### The maximum atomic spin moments of crystals that contain zinc

In the following table I have gathered the maximum atomic spin moments of 8 crystals that contain zinc, which were obtained from r2SCAN calculations carried out in Quantum ESPRESSO. Before these calculations, the structures of the crystals had been relaxed with a different method, PBE. The column for mean atomic mass follows from the formula alone and is therefore not a calculated result.

```
crystal           mean atomic mass (u)  max. spin moment of an atom (μB)
MnZnCo2F8 (Pm)                   32.51                              4.31
ZnCo3F8 (P2/m)                   32.85                              2.65
ZnFeNi2 (Pmmm)                   59.65                              3.24
Mn2ZnPt (P4/mmm)                 92.58                              4.07
Mn2ZnPd (P4/mmm)                 70.42                              4.15
ZnCo3C (Pm-3m)                   50.84                              1.39
MnZnNi2 (Pmmm)                   59.43                              3.82
Mn2ZnAu (P4/mmm)                 93.06                              4.13
```

At 4.31 μB, the maximum atomic spin moment of MnZnCo2F8 is the largest in the table, whereas ZnCo3C has the smallest maximum atomic spin moment, with 1.39 μB. Comparing the mean atomic mass with the maximum atomic spin moment, no clear relation between the two can be seen for these crystals.